**Lattice parameter c and volume per atom of crystals of the NiAs type: calculated values**

Calculations with PET-OMAD-S in UPET gave the lattice parameter c and volume per atom shown below for 9 crystals of the NiAs type.

| crystal | c (Å) | volume per atom (Å³) |
|---|---|---|
| LuS | 6.86 | 19.249 |
| VAs | 6.52 | 14.685 |
| ZnTe | 6.41 | 22.953 |
| TiS | 6.41 | 14.252 |
| ZnSe | 6.02 | 18.510 |
| ZnS | 5.80 | 16.012 |
| TiO | 5.75 | 9.307 |
| CrN | 5.10 | 7.787 |
| RhB | 4.11 | 9.905 |

The lattice parameter c and the volume per atom tend to rise together. Where the lattice parameter c is larger, the volume per atom is mostly larger. One exception is VAs against ZnSe: VAs has the larger lattice parameter c (6.52 Å against 6.02 Å), yet its volume per atom is smaller (14.685 Å³ against 18.510 Å³). The lattice parameter c ranges from 4.11 Å for RhB to 6.86 Å for LuS.